We report the volumes per atom of 10 crystals that contain carbon. The values were obtained from r2SCAN calculations in VASP. The column for mean atomic mass is derived from the formula, not from the calculations.

```
crystal	structure	mean atomic mass (u)	volume per atom (Å³)
Si4Ge2SnC	Pm	48.5	19.5
NbC	Pm-3m	52.5	13.9
TiNbSiC	R3m	45.2	13.6
Ta6CN2	P-31c	125.1	13.5
Zr3MoC4	C2/m	52.2	12.2
Si7SnC8	R3m	25.7	11.0
SiC	Pmma	20.0	10.6
Ta2Mo2CN3	P3m1	76.0	10.6
ZnNi3C	Pm-3m	50.7	10.4
CrW2MoC4	Pmm2	70.5	10.0
```

The mean atomic mass does not follow the volume per atom in any clear way here.